### Mean nearest-neighbour distance, minimum optical phonon frequency, elastic constant C33 and Debye temperature of crystals of space group R-3m

Below are the mean nearest-neighbour distance, minimum optical phonon frequency, elastic constant C33 and Debye temperature of 8 crystals of space group R-3m. They were calculated with SIESTA 5.4.2, using LDA.

| crystal | mean nearest-neighbour distance (Å) | min. optical phonon at Γ (cm⁻¹) | C33 (GPa) | elastic Debye temperature (K) |
|---|---|---|---|---|
| SrPbSe2 | 3.059 | 65.07 | 81 | 230.6 |
| LiYTe2 | 2.977 | 97.77 | 63 | 235.1 |
| CaPbSe2 | 2.952 | 73.47 | 91 | 253.1 |
| MgPbSe2 | 2.828 | 73.76 | 102 | 257.8 |
| SrSi2 | 2.639 | 96.09 | 100 | 398.5 |
| In2CN | 2.345 | 115.35 | 272 | 443.9 |
| ZrPbN2 | 2.340 | 45.64 | 340 | 457.7 |
| Mg2ZnCdO4 | 2.128 | 102.31 | 326 | 611.9 |

- Crystals with a higher Debye temperature mostly had a higher elastic constant C33 as well.
- LiYTe2 and SrPbSe2 did not follow this tendency. LiYTe2 had the higher Debye temperature of the two (235.1 K against 230.6 K), but its elastic constant C33 of 63 GPa was lower than the 81 GPa of SrPbSe2.
- The calculated elastic constant C33 was highest for ZrPbN2 (340 GPa) and lowest for LiYTe2 (63 GPa).